**Crystals of space group P-42m that contain tellurium: density, mean nearest-neighbour distance and lattice parameter c**

Calculated values of density, mean nearest-neighbour distance and lattice parameter c for 6 crystals of space group P-42m that contain tellurium follow. Method: PBE, program: VASP. The mean atomic mass is not a calculated result. It follows from the formula.

```
crystal     density (g/cm³)  mean nearest-neighbour distance (Å)  mean atomic mass (u)  c (Å)
Zn4TeSeO2               5.6                                 2.21                  62.5  5.134
Zn4TeSe2O               5.4                                 2.27                  70.4  5.600
Ga2NiTe4                5.7                                 2.56                 101.2  6.154
Ga2CoTe4                5.6                                 2.59                 101.3  5.960
Cu2AuAsTe4              6.6                                 2.62                 113.7  6.107
Ga2FeTe4                5.4                                 2.62                 100.8  6.095
```

Ga2NiTe4 has the largest lattice parameter c in the table, 6.154 Å, and Zn4TeSeO2 the smallest, 5.134 Å. Crystals with a larger lattice parameter c mostly have a higher mean atomic mass as well. Compare Ga2NiTe4 with Ga2CoTe4: lattice parameter c 6.154 Å and 5.960 Å, mean atomic mass 101.2 u and 101.3 u. Here the larger lattice parameter c comes with the lower mean atomic mass.